Films that contain nitrogen: ionisation energy and minimum direct gap

The table lists the ionisation energy and minimum direct gap of 12 films that contain nitrogen, calculated with HSE06 in the unnamed code. All structures were relaxed with r2SCAN before these calculations.

```
crystal           crystal structure    film  ionisation energy (eV)  minimum direct gap (eV)
MgZn2N2(11-20)                P-3m1   9.9 Å                   4.897                    1.468
YSc4N5(100)                    C2/m  18.8 Å                   4.279                    1.194
GaIn5N6(10-10)                 P31m   5.2 Å                   5.510                    1.156
AlN(110)                zinc blende  18.6 Å                   6.374                    4.194
Al3GaP2N2(11-20)               P3m1   8.7 Å                   5.543                    1.876
Sc2InN3(010)                   Immm   4.6 Å                   4.534                    2.769
CdCN2(10-10)                   R-3m   6.1 Å                   5.889                    1.606
GaAlN2(11-20)                   R3m   7.8 Å                   6.253                    3.145
MgMoN2(11-20)              P6_3/mmc   7.2 Å                   3.885                    0.765
ScInN2(11-20)                  R-3m  14.8 Å                   4.624                    1.458
Sc2GaN3(100)                 Cmc2_1   5.4 Å                   3.667                    1.885
MgGa2SiN4(100)                I-42m  11.4 Å                   6.595                    1.072
```

The minimum direct gap peaks at 4.194 eV for AlN(110) and bottoms out at 0.765 eV for MgMoN2(11-20). The table reveals no clear link between the minimum direct gap and the ionisation energy. Crystals that contain aluminium (3 of them) reach a mean minimum direct gap of 3.072 eV, against 1.486 eV for the rest. Nearly equal minimum direct gaps, 1.876 eV for Al3GaP2N2(11-20) and 1.885 eV for Sc2GaN3(100), come with ionisation energies that differ clearly, 5.543 eV and 3.667 eV.